Here I have collected outward shift of the neighbours and maximum shift of a host atom for 6 germanium vacancies in crystals that contain germanium. All values were calculated with PBEsol, using VASP.

| crystal | crystal structure | defect | mean outward shift of neighbours (Å) | max. shift of a host atom (Å) |
|---|---|---|---|---|
| SiGeSn2 | R3m | Ge vacancy, cell of 27 atoms | −0.363 | 0.444 |
| Ge | P6_3/mmc | Ge vacancy (site 1 of 2), cell of 31 atoms | −0.320 | 0.493 |
| Si7Ge | R3m | Ge vacancy, cell of 31 atoms | −0.195 | 0.288 |
| GeSnO4 | Cmmm | Ge vacancy, cell of 23 atoms | 0.143 | 0.244 |
| GeSnTe2 | P4/mmm | Ge vacancy, cell of 31 atoms | 0.079 | 0.080 |
| SiGe7 | Amm2 | Ge vacancy (site 1 of 5), cell of 31 atoms | −0.361 | 0.485 |

- Of all entries, the Ge vacancy in GeSnO4 shows the largest outward shift of the neighbours (0.143 Å) and the Ge vacancy in SiGeSn2 the smallest (−0.363 Å).
- There is a tendency for the maximum shift of a host atom to go down as the outward shift of the neighbours goes up, with some exceptions.
- For the Ge vacancy in Ge and the Ge vacancy in SiGeSn2 the order is different: the Ge vacancy in Ge has the larger outward shift of the neighbours (−0.320 Å versus −0.363 Å), while its maximum shift of a host atom (0.493 Å) is larger than that of the Ge vacancy in SiGeSn2 (0.444 Å).
- For the 3 entries that contain silicon, the mean outward shift of the neighbours is −0.306 Å. The remaining entries give −0.033 Å.